# Computed mean nearest-neighbour distance, minimum direct gap and surface energy for films that contain oxygen

Below are 8 films that contain oxygen with their mean nearest-neighbour distance, minimum direct gap and surface energy. All values were calculated with r2SCAN using the unnamed code.

| crystal | crystal structure | film | mean nearest-neighbour distance (Å) | minimum direct gap (eV) | surface energy (J/m²) |
|---|---|---|---|---|---|
| CdO(10-10) | wurtzite | 9.4 Å | 2.13 | 0.616 | 0.90 |
| ScInCdO4(11-20) | R3m | 3.5 Å | 2.04 | 2.413 | 0.97 |
| Na3VO4(100) | I-42m | 7.5 Å | 1.89 | 2.631 | 0.90 |
| MoPbO4(001) | I4_1/a | 12.0 Å | 1.89 | 3.034 | 0.32 |
| SiO2(001) | rutile | 12.1 Å | 1.72 | 3.372 | 2.92 |
| KBrO3(11-20) | R3m | 11.8 Å | 1.88 | 4.575 | 0.20 |
| HfSiO4(110) | I4_1/amd | 11.7 Å | 1.71 | 5.167 | 1.51 |
| CO2(100) | P4_12_12 | 10.2 Å | 1.31 | 5.907 | -0.45 |

Crystals with a larger minimum direct gap tend to have a smaller mean nearest-neighbour distance. KBrO3(11-20) doesn't follow this tendency: its minimum direct gap is larger than that of SiO2(001) (4.575 eV against 3.372 eV), yet its mean nearest-neighbour distance is larger (1.88 Å against 1.72 Å). At 5.907 eV, the minimum direct gap of CO2(100) is the largest minimum direct gap here. The smallest minimum direct gap is that of CdO(10-10), at 0.616 eV.